Mean nearest-neighbour distance and density in a set of crystals that contain lithium

For 15 crystals that contain lithium we calculated the mean nearest-neighbour distance and density with PBE, using SIESTA 5.4.2, and the results are collected in the following table. The mean atomic mass simply follows from each formula and does not come from the calculations.

<table>
<tr><th>crystal</th><th>structure</th><th>mean nearest-neighbour distance (Å)</th><th>density (g/cm³)</th><th>mean atomic mass (u)</th></tr>
<tr><td>LiCdP</td><td>half-Heusler</td><td>2.65</td><td>4.3</td><td>50</td></tr>
<tr><td>NaLiAl2Se4</td><td>P4/mmm</td><td>2.64</td><td>4.2</td><td>50</td></tr>
<tr><td>LiInGe</td><td>half-Heusler</td><td>2.78</td><td>4.9</td><td>65</td></tr>
<tr><td>Li2Sn2O5</td><td>Ccc2</td><td>1.98</td><td>3.9</td><td>37</td></tr>
<tr><td>LiZr</td><td>CsCl type</td><td>2.91</td><td>4.3</td><td>49</td></tr>
<tr><td>LiAu</td><td>CsCl type</td><td>2.69</td><td>11.2</td><td>102</td></tr>
<tr><td>BaNaLi4Si2</td><td>P2_1/m</td><td>2.82</td><td>2.2</td><td>31</td></tr>
<tr><td>LiTa2AgO6</td><td>R3</td><td>2.01</td><td>8.0</td><td>57</td></tr>
<tr><td>LiHg</td><td>CsCl type</td><td>2.82</td><td>10.0</td><td>104</td></tr>
<tr><td>LiLaSn2O6</td><td>I-42m</td><td>2.16</td><td>6.0</td><td>48</td></tr>
<tr><td>Na2LiInF6</td><td>Fm-3m</td><td>2.18</td><td>3.4</td><td>28</td></tr>
<tr><td>Li2ZrF6</td><td>P-31m</td><td>2.05</td><td>3.5</td><td>24</td></tr>
<tr><td>Li2SnF6</td><td>P-31m</td><td>2.04</td><td>3.9</td><td>27</td></tr>
<tr><td>LiBiO3</td><td>R-3c</td><td>1.99</td><td>6.8</td><td>53</td></tr>
<tr><td>Li3Al2</td><td>R-3m</td><td>2.74</td><td>1.5</td><td>15</td></tr>
</table>

The density and the mean atomic mass mostly rise together here. The tendency does not hold everywhere. Compare LiLaSn2O6 and LiCdP: the density is 6.0 g/cm³ for LiLaSn2O6 and 4.3 g/cm³ for LiCdP, while the mean atomic mass is 48 u for LiLaSn2O6 and 50 u for LiCdP, so the mean atomic mass of LiLaSn2O6 is lower. The lower density of LiCdP compared with LiLaSn2O6 comes from the space its atoms occupy. Its volume per atom is 19.17 Å³, against 13.25 Å³ for LiLaSn2O6, and since density is the mean atomic mass over the volume per atom, this outweighs the heavier atoms of LiCdP. Likewise, Li2ZrF6 has a higher density than BaNaLi4Si2 (3.5 g/cm³ and 2.2 g/cm³, respectively), while its mean atomic mass is lower (24 u against 31 u). Because density equals the mean atomic mass over the volume per atom, a crystal with heavier atoms can still be the less dense one if those atoms take up enough room. This is what happens for BaNaLi4Si2, with a volume per atom of 23.24 Å³ against 11.64 Å³ for Li2ZrF6. The volumes from PBE usually come out slightly larger than measured ones, so the corresponding densities are slightly too low. A calculation of this type does not establish that a crystal can be made, and some of the crystals considered here exist only on paper.